### Calculated density and mean nearest-neighbour distance for crystals of space group P-3m1

The following table covers 8 crystals of space group P-3m1 and gives their density and mean nearest-neighbour distance as calculated with r2SCAN+rVV10 in VASP. The mean atomic mass column reflects the formula of each crystal, not a computed value.

| crystal | density (g/cm³) | mean nearest-neighbour distance (Å) | mean atomic mass (u) |
|---|---|---|---|
| ScAuTe2 | 8.049 | 2.9493 | 124 |
| BaMg2Bi2 | 5.909 | 3.0714 | 121 |
| Ga2Fe2Se5 | 5.448 | 2.4483 | 72 |
| TiPtS4 | 5.316 | 2.4078 | 62 |
| TiSeS | 4.257 | 2.4863 | 53 |
| BeSe | 3.948 | 2.2274 | 44 |
| AlBP2 | 3.007 | 2.1811 | 25 |
| MgH2O2 | 2.505 | 1.1877 | 12 |

- In general, where the mean nearest-neighbour distance is larger, the mean atomic mass is higher too.
- BaMg2Bi2 and ScAuTe2 go the other way. BaMg2Bi2 has the larger mean nearest-neighbour distance, 3.0714 Å against 2.9493 Å, and still its mean atomic mass is lower, 121 u against 124 u.
- The mean nearest-neighbour distance ranges from 1.1877 Å for MgH2O2 up to 3.0714 Å for BaMg2Bi2.